Here we have 9 sheets that contain germanium. Their mean nearest-neighbour distance and band gap were computed with r2SCAN, using VASP 6.6.1.

```
crystal      mean nearest-neighbour distance (Å)  band gap (eV)
CdGeBr6                                   2.5371          1.917
Sc2GeS4                                   2.5034          0.527
ZnGeBr6                                   2.5116          1.893
Ge2Sn2TeSe7                               2.6217          0.183
HgGeBr6                                   2.5421          1.802
GeSn2Te4Se2                               2.7664          0.000
GeTeSe                                    2.6556          0.000
GeSe                                      2.5377          2.603
GeSn2Te6                                  2.8838          0.000
```

A mean band gap of 0.046 eV holds for the 4 crystals that contain tellurium, while the rest average 1.748 eV. As a rule, crystals with a larger band gap here have a smaller mean nearest-neighbour distance, though not every pair follows it. The tendency does not hold for GeSe and Sc2GeS4. The band gap is 2.603 eV for GeSe and 0.527 eV for Sc2GeS4, while the mean nearest-neighbour distance is 2.5377 Å and 2.5034 Å respectively, so the mean nearest-neighbour distance of GeSe is larger.